Each row of the table is one of 14 crystals that contain indium. The columns give the minimum optical phonon frequency and density. All entries were obtained with MACE-MPA-0+D3(BJ) in MACE 0.3.16.

<table>
<tr><th>crystal</th><th>structure</th><th>min. optical phonon at Γ (cm⁻¹)</th><th>density (g/cm³)</th></tr>
<tr><td>Y2ScInN4</td><td>P2/m</td><td>111.86</td><td>6.234</td></tr>
<tr><td>LiInP2O6</td><td>C2</td><td>-148.65</td><td>3.751</td></tr>
<tr><td>In6Te2Se3S</td><td>Cm</td><td>37.26</td><td>5.341</td></tr>
<tr><td>Cs2InCuI6</td><td>Fm-3m</td><td>17.82</td><td>5.128</td></tr>
<tr><td>HfIn2GeO7</td><td>Cm</td><td>73.50</td><td>6.245</td></tr>
<tr><td>AlInAs2</td><td>P-4m2</td><td>75.49</td><td>4.746</td></tr>
<tr><td>In6SbAs2P3</td><td>P3m1</td><td>24.07</td><td>5.182</td></tr>
<tr><td>AlInSbAs</td><td>Pmm2</td><td>54.04</td><td>4.946</td></tr>
<tr><td>Ca2InSbO6</td><td>P4/mmm</td><td>-132.07</td><td>5.094</td></tr>
<tr><td>In8SiGeO16</td><td>P-1</td><td>-158.05</td><td>6.089</td></tr>
<tr><td>GaIn3Sb2As2</td><td>P-4m2</td><td>45.20</td><td>5.549</td></tr>
<tr><td>In4SbAsP2</td><td>R3m</td><td>29.36</td><td>5.211</td></tr>
<tr><td>AlIn2N3</td><td>P3m1</td><td>45.92</td><td>5.944</td></tr>
<tr><td>GaInSbP</td><td>P3m1</td><td>50.99</td><td>5.143</td></tr>
</table>

Sorting the crystals by minimum optical phonon frequency does not put them in any clear order of density. Split the table into the 4 crystals that contain oxygen and the others. The mean minimum optical phonon frequency is -91.32 cm⁻¹ in the first group. It is 49.20 cm⁻¹ in the second. In the table, a minus sign marks a frequency as imaginary. Any imaginary frequency means the structure is not stable as given.